The table lists 8 crystals of two elements. For each crystal it gives the mean nearest-neighbour distance, Poisson's ratio and Debye temperature. All values were calculated with PBE in the unnamed code.

| crystal | mean nearest-neighbour distance (Å) | Poisson's ratio | elastic Debye temperature (K) |
|---|---|---|---|
| Ag2Cl (CdI2 type) | 2.796 | 0.392 | 165 |
| InAs (rock salt) | 2.874 | 0.321 | 226 |
| Hf3Ge (Pm-3n) | 2.803 | 0.327 | 230 |
| WSn2 (P6_422) | 2.924 | 0.283 | 290 |
| SnP (rock salt) | 2.796 | 0.282 | 307 |
| RuMo3 (Fm-3m) | 2.713 | 0.355 | 383 |
| ScAs (rock salt) | 2.742 | 0.240 | 402 |
| CoSi2 (fluorite) | 2.320 | 0.335 | 521 |

The mean nearest-neighbour distance mostly falls as the Debye temperature grows. A few crystals may break this pattern. An exception: WSn2 has a Debye temperature of 290 K, above the 165 K of Ag2Cl. Its mean nearest-neighbour distance, 2.924 Å, is larger than the 2.796 Å of Ag2Cl.